# Computed values of electron affinity and minimum direct gap for films with (11-20) faces that contain arsenic

Calculations with PBE+D4 in CP2K gave the electron affinity and minimum direct gap of 9 films with (11-20) faces that contain arsenic, which are collected in this table. The geometries used here came from an earlier relaxation with PBE.

\begin{tabular}{lrrrr}
\hline
crystal & crystal structure & film & electron affinity (eV) & minimum direct gap (eV) \\
\hline
Al5As3P2(11-20) & R3m & 4.0 Å & 3.7 & 2.2 \\
In2AsP(11-20) & R3m & 4.3 Å & 3.5 & 1.8 \\
AlGa3SbAs3(11-20) & P3m1 & 4.1 Å & 3.6 & 1.7 \\
AlGa2As3(11-20) & P3m1 & 8.1 Å & 3.8 & 1.4 \\
Al8SbAs4P2N(11-20) & – & 8 Å, N at the surface & 4.0 & 1.3 \\
Al4SbAs2P(11-20) & – & 8 Å, Sb at the surface & 4.3 & 1.3 \\
Al8BiSbAs4P2(11-20) & – & 8 Å, Bi at the surface & 4.2 & 1.2 \\
GaCuAsBr(11-20) & R3m & 6.1 Å & 4.3 & 1.1 \\
GaInAsP(11-20) & R3m & 10.3 Å & 4.1 & 0.9 \\
\hline
\end{tabular}

The calculated minimum direct gap was largest for Al5As3P2(11-20) (2.2 eV) and smallest for GaInAsP(11-20) (0.9 eV). Where the electron affinity was larger, the minimum direct gap was usually smaller. The tendency did not hold for Al4SbAs2P(11-20) and GaInAsP(11-20). Al4SbAs2P(11-20) had an electron affinity of 4.3 eV and a minimum direct gap of 1.3 eV, while GaInAsP(11-20) had 4.1 eV and 0.9 eV, so the larger electron affinity came with the larger minimum direct gap.